Formation energy, density, mean nearest-neighbour distance and density of states near the Fermi level of crystals of space group Amm2 that contain tin

Calculated formation energy, density, mean nearest-neighbour distance and density of states near the Fermi level for 10 crystals of space group Amm2 that contain tin. Method PBEsol, program VASP.

| crystal | formation energy (eV/atom) | density (g/cm³) | mean nearest-neighbour distance (Å) | DOS within 0.2 eV of the Fermi level (states/eV per atom) |
|---|---|---|---|---|
| Ge3Sn4C | 0.37 | 5.838 | 2.429 | 0.179 |
| GeSn4C3 | 0.80 | 6.448 | 2.252 | 0.110 |
| SrTaSi2Sn2 | 0.16 | 6.929 | 2.751 | 0.527 |
| Cu3Ag3Sn2 | 0.03 | 9.640 | 2.710 | 0.265 |
| ZrCo2SnH6 | −0.14 | 6.564 | 1.719 | 0.489 |
| SnPbSbCl | −0.26 | 6.866 | 2.993 | 0.328 |
| NiCu4AgSn2 | −0.01 | 9.532 | 2.631 | 0.383 |
| AgAu2Sn | −0.08 | 14.008 | 2.893 | 0.288 |
| BaCdSn2 | −0.29 | 6.112 | 3.097 | 0.443 |
| YCdSn2 | −0.33 | 7.011 | 3.017 | 0.589 |

Of all entries, GeSn4C3 has the highest formation energy and YCdSn2 the lowest (0.80 eV/atom and −0.33 eV/atom). In most rows a higher formation energy goes with a smaller mean nearest-neighbour distance. SrTaSi2Sn2 and ZrCo2SnH6 go against the trend. Formation energy: 0.16 eV/atom and −0.14 eV/atom. Mean nearest-neighbour distance: 2.751 Å and 1.719 Å, so the mean nearest-neighbour distance of SrTaSi2Sn2 is larger.